# Calculated maximum gap near the Fermi level and maximum shift of a host atom for selenium interstitials

For 14 selenium interstitials, we calculated the maximum gap near the Fermi level and maximum shift of a host atom with PBEsol, running VASP 6.6.1. Here is what came out.

| crystal | crystal structure | defect | max. gap near the Fermi level (eV) | max. shift of a host atom (Å) |
|---|---|---|---|---|
| GaCu2BSe4 | I-4 | Se interstitial, cell of 33 atoms | 0.72 | 0.911 |
| AlAgSe2 | I-42d | Se interstitial, cell of 33 atoms | 0.96 | 1.467 |
| Mg3Cd3Te5Se | P3m1 | Se interstitial, cell of 37 atoms | 1.12 | 1.346 |
| CdSe | zinc blende | Se interstitial, cell of 33 atoms | 0.25 | 1.268 |
| Cs2Se | Pnma | Se interstitial, cell of 25 atoms | 1.96 | 1.041 |
| Zn6Te3Se2S | Pm | Se interstitial, cell of 25 atoms | 1.02 | 1.126 |
| MgSe | wurtzite | Se interstitial, cell of 37 atoms | 1.89 | 1.310 |
| Bi2SeO2 | I4/mmm | Se interstitial, cell of 26 atoms | 0.69 | 1.102 |
| NaAl3H6Se2O14 | R-3m | Se interstitial, cell of 27 atoms | 2.03 | 1.379 |
| BeSe | zinc blende | Se interstitial, cell of 33 atoms | 1.57 | 1.131 |
| MgZn2SeS2 | P3m1 | Se interstitial, cell of 25 atoms | 1.59 | 0.936 |
| Zn3SeS2 | P3m1 | Se interstitial, cell of 25 atoms | 1.00 | 1.446 |
| Zn3HgSeS3 | P3m1 | Se interstitial, cell of 33 atoms | 0.97 | 1.417 |
| BaCu2Se2 | I4/mmm | Se interstitial, cell of 26 atoms | 0.37 | 1.604 |

Put side by side, the maximum gap near the Fermi level and maximum shift of a host atom values show no clear pattern. None of the other crystals reaches the maximum gap near the Fermi level of the Se interstitial in NaAl3H6Se2O14, which is 2.03 eV, and none goes below that of the Se interstitial in CdSe, which is 0.25 eV.